**Computed minimum direct gaps, crystals of space group Pmm2**

For 6 crystals of space group Pmm2, the table shows minimum direct gaps. These are results of LDA calculations run in ABINIT 10.8.3. Geometries come from an earlier relaxation with r2SCAN. Unlike the other columns, mean atomic mass follows from the formula alone.

```
crystal,mean atomic mass (u),minimum direct gap (eV)
Cs2Ba2Br3Cl3,88.65,3.9
YAlIn2N4,50.19,0.3
SiGe,50.36,0.4
YSc2AlN4,32.73,0.3
Al3InAs2P2,50.94,1.3
Cs2Pb2Br3Cl3,102.63,1.7
```

Crystals with a larger minimum direct gap mostly have a higher mean atomic mass as well. Cs2Ba2Br3Cl3 goes against this. Its minimum direct gap is larger than that of Cs2Pb2Br3Cl3 (3.9 eV against 1.7 eV), yet its mean atomic mass is lower (88.65 u against 102.63 u).